Calculated formation energy and volume per atom of crystals of four elements

The following 12 crystals of four elements are shown with formation energy and volume per atom. The calculations used AM05 and were run in SIESTA.

| crystal | formation energy (eV/atom) | volume per atom (Å³) |
|---|---|---|
| Al2In6Sb5As3 (C2) | -0.15 | 31.14 |
| TaPt2SnTe8 (P2/m) | -0.17 | 27.60 |
| AgAuPdSn (Pmn2_1) | -0.23 | 17.43 |
| AlAgTeS (Pmm2) | -0.27 | 26.08 |
| TiCoNiSi6 (P3m1) | -0.47 | 13.88 |
| TiInBi2O6 (Amm2) | -1.66 | 14.57 |
| Li2AlRhO4 (P-3m1) | -1.74 | 10.87 |
| Hf2TiNbN4 (Pmmm) | -1.84 | 10.75 |
| Al2W2SO7 (Imm2) | -2.02 | 11.10 |
| Ca2NbBiO6 (Amm2) | -2.42 | 21.17 |
| NaLiNb2O6 (R3) | -2.55 | 11.50 |
| Ba2NbFeO6 (P4/mmm) | -2.63 | 13.21 |

Most pairs of crystals follow one pattern. The one with the larger volume per atom also has the higher formation energy. Ba2NbFeO6 and Hf2TiNbN4 go against this. The volume per atom of Ba2NbFeO6 is larger, 13.21 Å³ against 10.75 Å³. Yet its formation energy is lower, -2.63 eV/atom against -1.84 eV/atom. The 6 crystals that contain oxygen have a mean formation energy of -2.17 eV/atom. The rest average -0.52 eV/atom.